**Results for elemental crystals: elastic constant C44 and Poisson's ratio**

The values below are elastic constant C44 and Poisson's ratio of 15 elemental crystals, computed with CHGNet 0.3.0 as implemented in the chgnet package.

```
crystal  structure  C44 (GPa)  Poisson's ratio
C          diamond     305.20           0.1928
Co             fcc      81.51           0.3318
Co             hcp      17.27           0.3500
Ni             fcc      99.71           0.3562
Rh             fcc      77.12           0.3860
Sc             fcc      15.30           0.3873
Ag             fcc      23.42           0.3940
Y              fcc      16.87           0.3998
Al             fcc      11.44           0.4136
Ac             fcc       8.26           0.4177
Ru             fcc      86.94           0.4265
Se           Pm-3m       4.90           0.4371
Ti             hcp       8.19           0.4460
Zr          P6/mmm       3.70           0.4499
Au             fcc       9.18           0.4649
```

Crystals with a higher Poisson's ratio mostly have a lower elastic constant C44, though not without exception. The tendency does not hold for Ru and Sc. With 0.4265 against 0.3873, Ru leads in Poisson's ratio, while its elastic constant C44 of 86.94 GPa is higher than the 15.30 GPa of Sc.